The densities of states near the Fermi level shown below were not measured but calculated, with PBEsol in SIESTA 5.4.2, for 9 crystals of two elements. The structures used here were not relaxed with the same method but had been relaxed beforehand with PBE. The mean atomic mass is listed only for comparison, since it can be found from the formula without any calculation.

```
crystal  structure  DOS within 0.2 eV of the Fermi level (states/eV per atom)  mean atomic mass (u)
Al3Cu2       P-3m1                                                       0.27                 41.61
NiSi          Pnma                                                       0.29                 43.39
Cr3Ge        Pm-3n                                                       0.78                 57.15
MnCu5         P2/m                                                       0.46                 62.11
Zn2Cu5        R-3m                                                       0.28                 64.07
PdSi          Pnma                                                       0.28                 67.25
PtSi          Pnma                                                       0.23                111.58
W3Mo2         Fmmm                                                       0.52                148.68
AgAu          R-3m                                                       0.27                152.42
```

Knowing the mean atomic mass of a crystal in this table does not tell us much about its density of states near the Fermi level, since the two show no clear relation here. It can also help to split the table into groups. The 3 crystals that contain silicon have a mean density of states near the Fermi level of 0.27 states/eV per atom, while the rest have a mean of 0.43 states/eV per atom. Reading down the column, we find that the density of states near the Fermi level is highest for Cr3Ge, at 0.78 states/eV per atom, and lowest for PtSi, at 0.23 states/eV per atom.